### Crystals of space group I-4m2: calculated formation energy, band gap, density and volume per atom

For 12 crystals of space group I-4m2, the formation energy, band gap, density and volume per atom were calculated with RPBE, using VASP. The results are given in the table below.

```
crystal    formation energy (eV/atom)  band gap (eV)  density (g/cm³)  volume per atom (Å³)
ZrHfSi2O8                      -2.986          4.612            5.553                11.310
ZrHfGe2O8                      -2.358          3.804            6.076                12.366
Na2LaLuO4                      -2.624          3.547            5.790                15.194
VGaSi2O8                       -1.979          1.163            4.257                 9.908
VInSi2O8                       -1.948          0.975            4.519                10.716
ScVSi2O8                       -2.398          0.953            3.711                10.444
YVSi2O8                        -2.397          0.746            3.995                11.224
ZrHf2NbN4                      -1.388          0.000           10.545                11.754
ZrHf2TaN4                      -1.345          0.000           12.142                11.713
ZrHf2TiN4                      -1.544          0.000            9.909                11.565
Hf2TiNbN4                      -1.347          0.000           10.215                11.253
Hf2TiTaN4                      -1.341          0.000           11.938                11.159
```

- The density ranges from 3.711 g/cm³ for ScVSi2O8 to 12.142 g/cm³ for ZrHf2TaN4.
- The formation energy broadly follows the density: where the density is higher, the formation energy is mostly higher too.
- One exception concerns ZrHfSi2O8 and YVSi2O8. The density is higher for ZrHfSi2O8 (5.553 g/cm³) than for YVSi2O8 (3.995 g/cm³), while the formation energy of ZrHfSi2O8, at -2.986 eV/atom, is lower than that of YVSi2O8, at -2.397 eV/atom.

With RPBE, calculated band gaps are generally smaller than the measured ones.